In the following table, 13 point defects in crystals that contain carbon are compared by their distance to the site's neighbours and change in volume per atom, each value calculated with CHGNet 0.3.0 in the chgnet package.

```
crystal    crystal structure                      defect  mean distance to neighbours (Å)  change in volume (%)
SiCO4                 I4_1md                      25% Ga                             1.75                  0.68
B4C                     R-3m  Ga-doped, cell of 60 atoms                             1.89                  1.15
SiC              zinc blende                     12.5% N                             1.93                 −0.38
TiSi2C3               P6_3mc                     16.7% N                             1.96                 −0.34
Si2GeC                Pmn2_1                      25% Al                             2.01                  3.46
VGaC2                     Cm                       20% W                             2.05                  1.82
Ti8Al4CN3              P-3m1                     16.7% O                             2.08                 −0.03
HfTiC2                P4/mmm                      25% Mn                             2.19                 −1.60
LuNi2B2C              I4/mmm                      25% Al                             2.23                  3.58
Si4GeSnC2                 Pm  Bi-doped, cell of 32 atoms                             2.37                  2.46
Hf3CN2                P6_322                    8.33% Se                             2.51                  3.35
Zr2CS               P6_3/mmc                     12.5% N                             2.51                 −2.43
LaRh2B2C              I4/mmm  Ce-doped, cell of 30 atoms                             2.65                 −0.57
```

As far as this table shows, the change in volume per atom cannot be told from the distance to the site's neighbours. Ce-doped LaRh2B2C has the largest distance to the site's neighbours in the table, 2.65 Å, and SiCO4 with 25% Ga the smallest distance to the site's neighbours, 1.75 Å.